Below are 9 crystals of space group C2/m. Their band gap, formation energy and density were calculated with PBEsol. The program was CP2K.

| crystal | band gap (eV) | formation energy (eV/atom) | density (g/cm³) |
|---|---|---|---|
| In2BiSbTe4 | 0.0 | −0.2149 | 6.885 |
| Nb2Se5 | 0.0 | −0.3304 | 4.430 |
| HfSi3Se8 | 0.0 | −0.3445 | 5.718 |
| Zr4ZnPt | 0.0 | −0.4751 | 8.838 |
| KHgSe | 0.6 | −0.6747 | 5.798 |
| KHgO | 0.9 | −0.7614 | 5.670 |
| Si3SnO8 | 2.9 | −2.3069 | 5.093 |
| Lu4ZrSe4O4 | 0.6 | −2.6861 | 8.106 |
| Sc2Ti2O7 | 3.7 | −3.3719 | 3.449 |

- The formation energy and the band gap tend to move in opposite directions. There may be exceptions.
- Compare KHgO with Lu4ZrSe4O4. KHgO has a formation energy of −0.7614 eV/atom, Lu4ZrSe4O4 one of −2.6861 eV/atom. Still, KHgO has a larger band gap, with 0.9 eV against 0.6 eV.
- In2BiSbTe4 has the highest formation energy, with −0.2149 eV/atom. Sc2Ti2O7 has the lowest, with −3.3719 eV/atom.
- The mean formation energy is −2.2816 eV/atom for the 4 crystals that contain oxygen. It is −0.4079 eV/atom for the others.